### Calculated values of work function and density of states near the Fermi level: films with (010) faces

This entry collects work function and density of states near the Fermi level for 14 films with (010) faces. The values come from PBE calculations carried out in SIESTA 5.4.2. The geometries come from an earlier relaxation with PBEsol.

| crystal | crystal structure | film | work function (eV) | DOS within 0.2 eV of the Fermi level (states/eV per atom) |
|---|---|---|---|---|
| LaAu(010) | Cmcm | 5.7 Å | 1.7 | 1.025 |
| Zr6CN5(010) | Cmmm | 13.7 Å | 2.0 | 0.281 |
| Ca2GaAg(010) | Amm2 | 8.2 Å | 2.3 | 0.828 |
| LuYInNi2(010) | Amm2 | 7.7 Å | 3.0 | 0.805 |
| HfTa2V2C5(010) | Immm | 6.6 Å | 3.3 | 0.321 |
| HfWO4(010) | Cmmm | 6.9 Å | 3.7 | 0.729 |
| Ta4V(010) | Fmmm | 4.6 Å | 4.1 | 1.386 |
| TaWSi2Ge2(010) | Amm2 | 7.0 Å | 4.1 | 0.670 |
| TaNb(010) | Cmmm | 11.6 Å | 4.2 | 1.355 |
| TiNbO4(010) | Cmmm | 13.5 Å | 4.3 | 0.552 |
| NbW4(010) | Fmmm | 6.7 Å | 4.4 | 0.877 |
| AlFeCo2(010) | – | 8 Å, Al at the surface | 4.5 | 0.903 |
| MnFeCo2(010) | – | 8 Å, Mn at the surface | 4.6 | 0.898 |
| TiIrO4(010) | Cmmm | 9.7 Å | 5.7 | 0.496 |

The highest density of states near the Fermi level here belongs to Ta4V(010) (1.386 states/eV per atom), and the lowest to Zr6CN5(010) (0.281 states/eV per atom). Within this set, the work function and the density of states near the Fermi level vary largely independently of each other.